### Calculated formation energy, volume per atom and Fermi velocity for a set of crystals of two elements

Below are LDA values of formation energy, volume per atom and Fermi velocity for 14 crystals of two elements, obtained with SIESTA. Unlike the other columns, the mean atomic mass is fixed by the formula alone.

```
crystal   structure  mean atomic mass (u)  formation energy (eV/atom)  volume per atom (Å³)  mean Fermi velocity (×10⁵ m/s)
PdBi2        I4/mmm                   175                       -0.18                 23.94                           9.155
AgAu           Pmmn                   152                       -0.04                 16.55                          11.820
AgW            Pmma                   146                        0.62                 15.65                           4.481
ZrPt           Cmcm                   143                       -1.11                 18.27                           4.592
FeAu           R-3m                   126                        0.33                 14.26                           3.734
SnSb        WC type                   120                        0.13                 26.49                          12.298
TaC         WC type                    96                       -0.31                 11.09                           3.851
NbMo3          Immm                    95                       -0.09                 15.62                           7.241
BaSi           Cmcm                    83                       -0.58                 29.33                           3.580
NbNi           R-3m                    76                        0.16                 13.73                           4.521
Ni3Sn    Cu3Au type                    74                       -0.18                 12.16                           1.512
HfF2         I4/mmm                    72                       -2.55                 11.62                           3.885
Ti2Cd        I4/mmm                    69                       -0.12                 17.05                           2.886
NiCu           R-3m                    61                        0.01                 10.36                           3.655
```

A higher mean atomic mass tends to go with a higher Fermi velocity. An exception is FeAu: its mean atomic mass is higher than that of NbNi (126 u against 76 u), yet its Fermi velocity is lower (3.734 ×10⁵ m/s against 4.521 ×10⁵ m/s).

Among these crystals, SnSb shows the highest Fermi velocity and Ni3Sn the lowest, with 12.298 ×10⁵ m/s and 1.512 ×10⁵ m/s. The mean Fermi velocity is 3.229 ×10⁵ m/s for the 3 crystals that contain nickel and 6.138 ×10⁵ m/s for all others.